### Crystals of space group Cm that contain antimony and their calculated density and volume per atom

This table holds calculated values of the density and volume per atom for 9 crystals of space group Cm that contain antimony, obtained with PBEsol in VASP 6.6.1. The formula fixes the mean atomic mass, so this column does not depend on the calculations.

```
crystal         density (g/cm³)  volume per atom (Å³)  mean atomic mass (u)
Sc2Nb2AlGa3Sb4             7.14                  19.4                    83
Ga3InSb3P                  5.39                  27.7                    90
In5SbAs3P                  5.48                  28.8                    95
In6SbAs5                   5.61                  29.3                    99
Al2In3Sb5                  5.16                  32.4                   101
Ga2InSb3                   5.61                  30.6                   103
AlIn3Sb4                   5.37                  33.2                   107
Pd3Sn2Sb2                  9.23                  20.6                   114
TaNbSb2                   10.38                  20.7                   129
```

- On the whole, the volume per atom falls as the density rises, with some exceptions.
- The tendency does not hold for Ga2InSb3 and Ga3InSb3P. With 5.61 g/cm³ against 5.39 g/cm³, Ga2InSb3 has the higher density, yet its volume per atom is larger: 30.6 Å³ against 27.7 Å³.
- What makes Ga2InSb3 denser than Ga3InSb3P is the mass of its atoms, 103 u on average against 90 u. This more than compensates for the larger volume each atom occupies in Ga2InSb3.
- Averaged over the 6 crystals that contain indium, the density is 5.44 g/cm³, compared with 8.92 g/cm³ for the rest.